This table gives calculated formation energy and mean nearest-neighbour distance of 20 crystals of two elements. The calculations were done with PBE in ABINIT 10.8.3. The mean atomic mass needs no calculation, since it follows from each formula.

| crystal | structure | formation energy (eV/atom) | mean atomic mass (u) | mean nearest-neighbour distance (Å) |
|---|---|---|---|---|
| BeO | P4_2/mnm | -2.73 | 12.5 | 1.6266 |
| Al2O3 | C2/m | -2.97 | 20.4 | 1.8027 |
| Al2O3 | R3m | -2.89 | 20.4 | 1.8840 |
| GeO2 | I4_1/amd | -1.51 | 34.9 | 1.8889 |
| SnO2 | Fd-3m | -1.14 | 50.2 | 1.9341 |
| Al4C3 | R-3m | -0.15 | 20.6 | 1.9761 |
| HfC | zinc blende | -0.36 | 95.3 | 2.1836 |
| CaH2 | Pnma | -0.57 | 14.0 | 2.2914 |
| TiS | WC type | -1.49 | 40.0 | 2.4800 |
| WAs2 | P6_3/mmc | 0.05 | 111.2 | 2.4917 |
| GaFe3 | Cu3Au type | -0.13 | 59.3 | 2.5885 |
| Mg3P2 | Pn-3m | -0.50 | 27.0 | 2.6098 |
| ScP | rock salt | -1.52 | 38.0 | 2.6566 |
| BaH2 | Pnma | -0.51 | 46.4 | 2.6661 |
| Nb3Sb | Pm-3n | -0.29 | 100.1 | 2.7268 |
| Fe3Sb | Cu3Au type | 0.13 | 72.3 | 2.7292 |
| HfV2 | cubic Laves | 0.03 | 93.5 | 2.7383 |
| YAl3 | Fm-3m | -0.08 | 42.5 | 2.9647 |
| AgSn3 | P-6m2 | 0.06 | 116.0 | 3.1061 |
| KBi2 | cubic Laves | -0.30 | 152.4 | 3.5967 |

The largest mean nearest-neighbour distance belongs to KBi2 with 3.5967 Å, the smallest mean nearest-neighbour distance to BeO with 1.6266 Å. For most crystals, the higher the formation energy, the larger the mean nearest-neighbour distance. The trend does not always hold. Al4C3 has a higher formation energy than ScP (-0.15 eV/atom against -1.52 eV/atom), yet its mean nearest-neighbour distance is smaller: 1.9761 Å compared with 2.6566 Å. The tendency likewise fails for WAs2 and KBi2. With 0.05 eV/atom against -0.30 eV/atom, WAs2 has the higher formation energy, while its mean nearest-neighbour distance (2.4917 Å) is smaller than that of KBi2 (3.5967 Å).